## Films that contain magnesium: band gap and ionisation energy

The table below lists the band gap and ionisation energy of 10 films that contain magnesium, calculated with LDA in Quantum ESPRESSO. The calculations start from structures that had been relaxed beforehand with PBE.

| crystal | crystal structure | film | band gap (eV) | ionisation energy (eV) |
|---|---|---|---|---|
| MgAl2N2(11-20) | R-3m | 9.1 Å | 0.82 | 4.26 |
| MgCd2O3(10-10) | P-3m1 | 5.6 Å | 0.66 | 5.97 |
| Mg2Sn(111) | antifluorite | 3.9 Å | 0.27 | 3.92 |
| Mg2ClF3(100) | – | 9 Å, Cl at the surface | 2.98 | 7.42 |
| MgBeO2(11-20) | P3m1 | 9.1 Å | 3.53 | 5.72 |
| MgZn3CdHgO6(10-10) | – | 10 Å, Hg at the surface | 1.18 | 6.43 |
| MgZn3Cd2O6(10-10) | – | 10 Å, Cd at the surface | 1.06 | 6.20 |
| MgF2(100) | – | 9 Å, F at the surface | 6.14 | 9.84 |
| MgO(110) | rock salt | 9.0 Å | 2.03 | 5.03 |
| Mg2SeS(11-20) | R3m | 8.3 Å | 2.73 | 6.45 |

In general, the ionisation energy tends to be higher where the band gap is larger, though not in every case. Not every pair follows the pattern. For MgBeO2(11-20) and MgZn3CdHgO6(10-10), the band gaps are 3.53 eV and 1.18 eV, so MgBeO2(11-20) has the larger band gap, yet the ionisation energies are 5.72 eV and 6.43 eV, and the ionisation energy of MgBeO2(11-20) is the lower one.